Results for crystals of space group R3m: formation energy and effective hole mass

Here we summarize PBEsol calculations in Quantum ESPRESSO 7.5 of the formation energy and effective hole mass for 8 crystals of space group R3m. The column with the mean atomic mass needs no calculation, since it follows from the formula.

```
crystal      mean atomic mass (u)  formation energy (eV/atom)  hole mass (mₑ)
CsLiTaNbO6                  50.97                      -2.521             1.7
MgZn6O7                     37.76                      -1.635             0.5
Mg7Se3S4                    38.23                      -1.326             0.7
NaSbSeO                     59.93                      -0.882             1.1
CdPb3Se3S                  125.37                      -0.524             0.2
Al3In2As2P3                 55.34                      -0.374             0.2
Zn3Cd2Te5                  105.90                      -0.360             0.2
Si5Ge9                      56.72                       0.016             0.1
```

- Of all the crystals listed, CsLiTaNbO6 has the largest effective hole mass (1.7 mₑ) and Si5Ge9 the smallest (0.1 mₑ).
- On the whole, a higher formation energy goes with a smaller effective hole mass, but not in every case.
- Compare NaSbSeO and MgZn6O7. The formation energy is higher for NaSbSeO (-0.882 eV/atom against -1.635 eV/atom), but the effective hole mass of NaSbSeO is larger (1.1 mₑ against 0.5 mₑ), contrary to the trend.
- Taking only the 3 crystals that contain oxygen, the mean effective hole mass is 1.1 mₑ. The remaining crystals average 0.3 mₑ.